This table gives the maximum atomic spin moment and gap between filled and empty levels of 6 point defects in crystals that contain tellurium. The values come from B3LYP calculations run in VASP 6.6.1. Atomic positions and cells were relaxed beforehand with PBEsol.

```
crystal     crystal structure                                                              defect  max. spin moment of an atom (μB)  gap between filled and empty levels (eV)
Cd2TeS                   P3m1  Mn-doped, +3% biaxial strain in the (0001) plane, cell of 36 atoms                             4.434                                     1.472
CsGdCdTe3                Cmcm                                          Bi-doped, cell of 36 atoms                             6.884                                     0.907
MgMn3Te4                P-4m2                          Mn vacancy (site 1 of 2), cell of 31 atoms                             4.299                                     0.898
HgCdTe2                   R3m                                        Hg vacancy, cell of 27 atoms                             0.153                                     0.428
K3SbTe4                 I-43m                                          As-doped, cell of 32 atoms                             0.563                                     0.340
MgZnHg3Te5               Imm2                          Hg vacancy (site 1 of 3), cell of 29 atoms                             0.000                                     0.000
```

A larger gap between filled and empty levels tends to go with a larger maximum atomic spin moment. The rule does not hold for every pair. Against the trend, the maximum atomic spin moment of Mn-doped Cd2TeS is smaller than that of Bi-doped CsGdCdTe3, at 4.434 μB against 6.884 μB. This holds although the gap between filled and empty levels of Mn-doped Cd2TeS is larger, at 1.472 eV against 0.907 eV. The largest value of the gap between filled and empty levels is 1.472 eV, for Mn-doped Cd2TeS. The smallest is 0.000 eV, for the Hg vacancy in MgZnHg3Te5. The mean gap between filled and empty levels is 0.936 eV for the 3 crystals that contain cadmium. It is 0.413 eV for the remaining crystals.